# Minimum direct gaps: results for crystals with the wurtzite structure

This table covers 15 crystals with the wurtzite structure. Listed are minimum direct gaps, calculated at the LDA level with FLEUR MaX-R8.1. Structural relaxation was done separately, with r2SCAN, before these runs. The mean atomic mass column is derived from the formula and was not calculated.

```
crystal  minimum direct gap (eV)  mean atomic mass (u)
CdSe                         0.3                 95.69
LaN                          1.4                 76.46
GaAs                         0.2                 72.32
CdS                          0.9                 72.23
MgSe                         2.4                 51.64
AlAs                         1.7                 50.95
SiGe                         0.4                 50.36
GaP                          1.2                 50.35
CuCl                         0.5                 49.50
ZnS                          2.0                 48.72
BeSe                         3.9                 43.99
BAs                          2.1                 42.87
GeC                          2.9                 42.32
AlP                          2.3                 28.98
MgS                          3.2                 28.18
```

BeSe has the largest minimum direct gap, 3.9 eV, and GaAs the smallest, 0.2 eV. Mean atomic mass generally runs against minimum direct gap: crystals whose minimum direct gap is larger mostly have a lower mean atomic mass. Compare LaN and SiGe: LaN has the larger minimum direct gap (1.4 eV, 0.4 eV), yet its mean atomic mass of 76.46 u is higher than that of SiGe, 50.36 u. In the series BAs 2.1 eV, AlAs 1.7 eV, GaAs 0.2 eV, only one element changes, and minimum direct gap decreases at every step.